For 9 crystals of space group P4/mmm that contain oxygen, the band gaps below were computed with r2SCAN+rVV10 using VASP 6.6.1. All structures had been relaxed with PBEsol first. The column of mean atomic mass is taken from the formula alone.

| crystal | band gap (eV) | mean atomic mass (u) |
|---|---|---|
| MgZnO2 | 2.27 | 30 |
| BaTi3O6 | 0.00 | 38 |
| BaSrTi2O6 | 2.21 | 42 |
| Sr2FeRuO6 | 0.00 | 43 |
| BaSrZr2O6 | 3.81 | 50 |
| La2TiRuO6 | 0.00 | 52 |
| Ba2NbSbO6 | 0.00 | 59 |
| BaSrHf2O6 | 4.22 | 68 |
| ZrPbSeO2 | 1.27 | 82 |

Going down the group, the band gap rises throughout: BaSrTi2O6 2.21 eV, BaSrZr2O6 3.81 eV, BaSrHf2O6 4.22 eV. In this table, mean atomic mass and band gap show no clear relation. Averaged over the 4 crystals that contain strontium, the band gap is 2.56 eV, against 0.71 eV for the remainder.